Computed values of the lattice parameter a and band gap are given for 12 crystals of space group I4/mcm. We used LAK within VASP 6.6.1.

```
crystal,a (Å),band gap (eV)
MgPbSe2,7.731,0.60
KHBr2,7.329,5.27
KHCl2,6.858,6.34
Zr2Ga,6.825,0.00
Zr2Ni,6.568,0.00
BaPbO3,6.085,0.17
SrPbO3,5.914,0.47
CaPbO3,5.817,0.42
BaBe2N2,5.666,1.73
SrBe2N2,5.612,2.49
KHF2,5.552,7.80
CaBe2N2,5.543,3.16
```

No systematic dependence of the lattice parameter a on the band gap appears in these data. Along the series CaPbO3 0.42 eV, SrPbO3 0.47 eV, BaPbO3 0.17 eV, one element moves down its group. The band gap does not change in one direction throughout.